### Table of band gap and volume per atom for a set of crystals of space group P2_1/c

Calculations with r2SCAN+D3(BJ) in the unnamed code have now been completed for 7 crystals of space group P2_1/c, and the table presents the resulting band gap and volume per atom. The mean atomic mass is given by the composition and is therefore independent of the calculations reported here.

| crystal | band gap (eV) | volume per atom (Å³) | mean atomic mass (u) |
|---|---|---|---|
| H8C9O | 3.0 | 8.7 | 7.34 |
| H4C5 | 3.2 | 9.2 | 7.12 |
| H8C9S | 2.9 | 9.8 | 8.23 |
| H8SeC9 | 2.7 | 10.3 | 10.84 |
| H2C4SN | 3.1 | 11.5 | 12.02 |
| H2C3S2 | 1.4 | 13.5 | 14.60 |
| H2C5S2BrN2 | 1.4 | 15.0 | 19.51 |

In general, the larger the band gap, the lower the mean atomic mass, with some exceptions. H2C4SN and H8C9S form an exception: the larger band gap belongs to H2C4SN (3.1 eV, compared with 2.9 eV), whereas its mean atomic mass (12.02 u) is higher than that of H8C9S (8.23 u).